Calculated elastic constant C13, density and elastic constant C33 of crystals that contain silicon

The table below gives the elastic constant C13, density and elastic constant C33 of 16 crystals that contain silicon. All values were obtained from PET-OMat-S calculations carried out in UPET.

| crystal | structure | C13 (GPa) | density (g/cm³) | C33 (GPa) |
|---|---|---|---|---|
| InFe2Co4Si | R-3m | 126.8 | 8.327 | 269.8 |
| TiNbSiC | R3m | 125.9 | 5.471 | 277.3 |
| CoNi2W2Si4 | P3m1 | 155.3 | 8.547 | 252.8 |
| Ni7RuSi4 | P-3m1 | 124.2 | 7.694 | 314.4 |
| TiRuSi4 | R-3m | 95.4 | 4.634 | 287.3 |
| SiSnP2 | P3m1 | 1.3 | 3.083 | 3.0 |
| SiGe2Pb | P-4m2 | 35.8 | 5.817 | 69.2 |
| ZrCo6SiGe5 | P-6m2 | 91.9 | 8.174 | 427.5 |
| NaYNi4Si2 | P-6m2 | 16.9 | 5.037 | 70.1 |
| Ni3Mo3SiGe2 | P-6 | 171.3 | 8.787 | 273.3 |
| SrAlCdSi2 | P3m1 | 37.0 | 3.845 | 58.3 |
| Ni5Pd3Si2Ge2 | P3m1 | 115.2 | 8.626 | 100.9 |
| VCrSiC | R3m | 137.8 | 5.331 | 383.9 |
| LiAgSi2B2 | P-3m1 | 16.2 | 3.896 | 103.2 |
| TiTaSi2 | R-3m | 118.1 | 7.055 | 141.9 |
| Sc6SiSnB | P-6 | 59.9 | 3.914 | 122.5 |

The highest density in the table is that of Ni3Mo3SiGe2 (8.787 g/cm³), and the lowest is that of SiSnP2 (3.083 g/cm³). In general, the density tends to be higher where the elastic constant C13 is higher.

VCrSiC and ZrCo6SiGe5 depart from this pattern: with 137.8 GPa against 91.9 GPa, VCrSiC has the higher elastic constant C13, yet its density of 5.331 g/cm³ is lower than the 8.174 g/cm³ found for ZrCo6SiGe5. TiRuSi4 also departs from the trend when compared with SiGe2Pb, as it combines a higher elastic constant C13 (95.4 GPa versus 35.8 GPa) with a lower density (4.634 g/cm³ versus 5.817 g/cm³). InFe2Co4Si and TiNbSiC have almost the same elastic constant C13 (126.8 GPa and 125.9 GPa) but clearly different values of the density (8.327 g/cm³ and 5.471 g/cm³). The 3 crystals that contain cobalt have a mean density of 8.349 g/cm³, compared with 5.630 g/cm³ for the remainder.